Computed distance to the site's neighbours and maximum atomic spin moment for point defects in crystals that contain titanium

This table contains the distance to the site's neighbours and maximum atomic spin moment of 7 point defects in crystals that contain titanium. All values were obtained from calculations with LDA in VASP 6.6.1.

| crystal | crystal structure | defect | mean distance to neighbours (Å) | max. spin moment of an atom (μB) |
|---|---|---|---|---|
| KLaTi2O6 | P4/mmm | 4.17% N | 1.9028 | 0.364 |
| HfTiO4 | P-42_1m | V-doped, cell of 24 atoms | 1.9228 | 0.828 |
| ZrHfTi2O8 | Pm | 6.25% N | 2.0492 | 0.460 |
| Mg2TiO4 | P4_122 | F-doped, cell of 28 atoms | 2.1122 | 0.369 |
| HfTiMn2O6 | R3 | Bi-doped, cell of 40 atoms | 2.3079 | 4.013 |
| TiVO4 | Pmn2_1 | 6.25% Cl | 2.3299 | 1.103 |
| TiFeCoRe | P4mm | 12.5% Hf | 2.7705 | 1.164 |

The largest distance to the site's neighbours in the table belongs to TiFeCoRe with 12.5% Hf, at 2.7705 Å, while the smallest is that of KLaTi2O6 with 4.17% N, at 1.9028 Å. Crystals with a larger maximum atomic spin moment tend to have a larger distance to the site's neighbours as well, although the relation is not strict. Compared with F-doped Mg2TiO4, V-doped HfTiO4 has the larger maximum atomic spin moment (0.828 μB against 0.369 μB) and nevertheless the smaller distance to the site's neighbours (1.9228 Å against 2.1122 Å), contrary to the tendency.